Table of Fermi velocity and lattice parameter a for crystals of the CsCl type that contain mercury

This entry collects Fermi velocity and lattice parameter a of 6 crystals of the CsCl type that contain mercury, each obtained with LDA in GPAW.

```
crystal  mean Fermi velocity (×10⁵ m/s)  a (Å)
MgHg                             14.085  3.395
TlHg                             12.119  3.681
BaHg                              7.114  4.040
SrHg                              6.435  3.864
LuHg                              4.559  3.549
YHg                               3.462  3.628
```

MgHg has the highest Fermi velocity in the table (14.085 ×10⁵ m/s), and YHg has the lowest Fermi velocity (3.462 ×10⁵ m/s). In this set, Fermi velocities and lattice parameters a vary without any clear connection.